We calculated the volume per atom, band gap and formation energy of 18 crystals that contain beryllium with PBE, running the calculations in VASP. The table gathers the results. One column needs no calculation at all: the mean atomic mass comes straight from the formula.

```
crystal,structure,mean atomic mass (u),volume per atom (Å³),band gap (eV),formation energy (eV/atom)
Be3BiP,Pmm2,53.4,16.47,0.0,0.21
ZnBe4Ag,F-43m,34.9,10.45,0.0,0.02
Be12Ni,I4/mmm,12.8,8.22,0.0,-0.01
TaBe12,I4/mmm,22.2,8.63,0.0,-0.14
BeBi3PS4,P-43m,88.4,24.88,0.5,-0.18
Be2HgTe2S,P3m1,84.3,23.96,0.0,-0.26
Be2Hg2SeS3,P3m1,74.3,21.03,0.5,-0.39
BeAl2Ni3,Cmmm,39.8,11.14,0.0,-0.55
Be2TeS,P-4m2,44.4,18.40,1.6,-0.60
ZnBeCd2Se4,Pm,76.9,24.84,0.9,-0.61
Be3HgSeS3,P3m1,50.3,17.73,0.2,-0.64
MgBe2Pb2S5,C2/m,61.7,24.63,0.5,-0.67
Zn4BeSe5,I-4m2,66.5,22.28,1.5,-0.70
Zn2BeSeS2,P3m1,47.1,19.35,1.9,-0.77
Be4TeO7,F-43m,23.0,9.36,1.3,-2.18
MgBe3O4,Amm2,14.4,8.57,5.3,-2.61
NaBe2BO3F2,R32,15.3,11.13,5.6,-2.78
BeF2,rutile,15.7,7.98,8.7,-2.95
```

Sort the rows by mean atomic mass and the volume per atom mostly climbs along with it, so a higher mean atomic mass usually means a larger volume per atom. Be3BiP and Be2TeS run against this tendency. Be3BiP has the higher mean atomic mass of the two (53.4 u and 44.4 u), while its volume per atom is smaller (16.47 Å³ and 18.40 Å³).

We can also point to TaBe12 and NaBe2BO3F2 as an exception. The values of mean atomic mass are 22.2 u and 15.3 u, so TaBe12 has the higher mean atomic mass. Its volume per atom, though, is smaller than that of NaBe2BO3F2, with 8.63 Å³ against 11.13 Å³. For volume per atom, the table runs from 7.98 Å³ for BeF2 up to 24.88 Å³ for BeBi3PS4. Group the crystals by whether they contain sulfur. The 7 that do have a mean volume per atom of 21.43 Å³, the others one of 12.64 Å³. Band gaps calculated with PBE are usually smaller than measured ones. PBE usually gives volumes slightly larger than measured ones, and so densities that are slightly too low.